## The mean nearest-neighbour distance, maximum atomic spin moment and band gap of crystals of four elements

We calculated the mean nearest-neighbour distance, maximum atomic spin moment and band gap of 6 crystals of four elements with PBEsol in Quantum ESPRESSO 7.5, and the results are listed below.

\begin{tabular}{lrrr}
\hline
crystal & mean nearest-neighbour distance (Å) & max. spin moment of an atom (μB) & band gap (eV) \\
\hline
Fe3Ni6Si2Ge (P-3m1) & 2.389 & 2.672 & 0.0 \\
NbFeSn2O6 (P4/mmm) & 2.082 & 2.694 & 0.0 \\
KVCu3S4 (P-43m) & 2.307 & 0.786 & 0.0 \\
Mn9Cu3C2N (P-3m1) & 2.035 & 1.859 & 0.0 \\
MnCrN2F2 (Cmm2) & 1.857 & 2.987 & 0.0 \\
ZrTiMn2O6 (R3) & 1.999 & 3.945 & 1.4 \\
\hline
\end{tabular}

As a rule of thumb, the maximum atomic spin moment tends to be smaller where the mean nearest-neighbour distance is larger. There are exceptions. Fe3Ni6Si2Ge goes against this: its mean nearest-neighbour distance is larger than that of KVCu3S4 (2.389 Å against 2.307 Å), yet its maximum atomic spin moment is larger (2.672 μB against 0.786 μB).